A table of substitution energy and maximum gap near the Fermi level for point defects in crystals that contain hafnium

Below are the substitution energy and maximum gap near the Fermi level of 8 point defects in crystals that contain hafnium. None of these numbers comes from experiment. They were all calculated in CP2K at the PBEsol level.

| crystal | crystal structure | defect | substitution energy (eV) | max. gap near the Fermi level (eV) |
|---|---|---|---|---|
| ZrHfO4 | Pc | Y-doped, cell of 24 atoms | 2.36 | 3.97 |
| ZrHf3O8 | Amm2 | La-doped, cell of 24 atoms | 3.41 | 3.89 |
| Sr2ZrHfO6 | I4/m | Cl-doped, cell of 40 atoms | 4.92 | 3.78 |
| HfO2 | Pca2_1 | Cu-doped, cell of 24 atoms | 11.70 | 3.50 |
| HfGeO4 | I4_1/a | Sb-doped, cell of 24 atoms | 3.27 | 2.03 |
| Zr2HfSnS2O6 | Fmm2 | Ti-doped, cell of 24 atoms | 1.30 | 1.91 |
| HfTiO4 | Pmn2_1 | Sb-doped, cell of 24 atoms | 7.16 | 1.86 |
| HfSnS4 | Imma | Al-doped, cell of 24 atoms | −1.18 | 0.24 |

Which crystal has the highest substitution energy? It is Cu-doped HfO2, at 11.70 eV. The lowest belongs to Al-doped HfSnS4, at −1.18 eV. Look at the substitution energy and maximum gap near the Fermi level columns side by side. No clear trend appears in this set. These are neutral defects. Their energies are given for atoms exchanged with the pure elements.